**Calculated density of states near the Fermi level, mean nearest-neighbour distance, surface energy and work function for films that contain niobium**

Entries: 8 films that contain niobium. For each, density of states near the Fermi level, mean nearest-neighbour distance, surface energy and work function as calculated with PBE (VASP).

| crystal | crystal structure | film | DOS within 0.2 eV of the Fermi level (states/eV per atom) | mean nearest-neighbour distance (Å) | surface energy (J/m²) | work function (eV) |
|---|---|---|---|---|---|---|
| NbMoAs4(100) | C2/m | 8.4 Å | 0.698 | 2.7056 | 0.3 | 4.7 |
| NbW2Mo2(100) | C2/m | 19.6 Å | 0.636 | 2.6896 | 3.4 | 4.3 |
| Nb2WMo2(101) | I4/mmm | 12.6 Å | 0.806 | 2.6790 | 3.1 | 3.5 |
| Nb3Al8(110) | C2/m | 3.5 Å | 0.574 | 2.6582 | 1.9 | 4.2 |
| NbSiAs(100) | P4/nmm | 5.3 Å | 0.868 | 2.5902 | 1.9 | 4.5 |
| TaNbSe3(010) | P2_1/m | 6.9 Å | 0.481 | 2.5033 | 0.7 | 4.8 |
| TiTaNbC3(010) | Imm2 | 6.7 Å | 0.270 | 2.1471 | 1.5 | 3.5 |
| NbC(110) | zinc blende | 8.6 Å | 0.401 | 2.0433 | 1.9 | 3.9 |

Range of mean nearest-neighbour distance: from 2.0433 Å for NbC(110) to 2.7056 Å for NbMoAs4(100). In most rows a larger mean nearest-neighbour distance goes with a higher density of states near the Fermi level. Counterexample: mean nearest-neighbour distance of NbW2Mo2(100) is larger than that of NbSiAs(100) (2.6896 Å, 2.5902 Å), yet the density of states near the Fermi level of NbW2Mo2(100) is lower (0.636 states/eV per atom, 0.868 states/eV per atom).